Using VASP 6.6.1 with PBE, I obtained the maximum zone-centre phonon frequency without LO shift and minimum direct gap of 6 crystals of space group Pmn2_1 that contain selenium, listed in the table below.

```
crystal  max. phonon at Γ, no LO shift (cm⁻¹)  minimum direct gap (eV)
ZnCdSe2                                   201                      0.7
RuTeSe                                    246                      0.8
Cd2SeS                                    262                      0.7
Zn2SeS                                    299                      1.4
Mg2SeS                                    333                      2.7
Al2SeS                                    458                      1.8
```

There is a general tendency for the maximum zone-centre phonon frequency without LO shift to be higher when the minimum direct gap is larger. For RuTeSe and Cd2SeS, the trend is reversed: RuTeSe has the larger minimum direct gap of the two (0.8 eV and 0.7 eV), but the maximum zone-centre phonon frequency without LO shift of RuTeSe (246 cm⁻¹) is lower than that of Cd2SeS (262 cm⁻¹).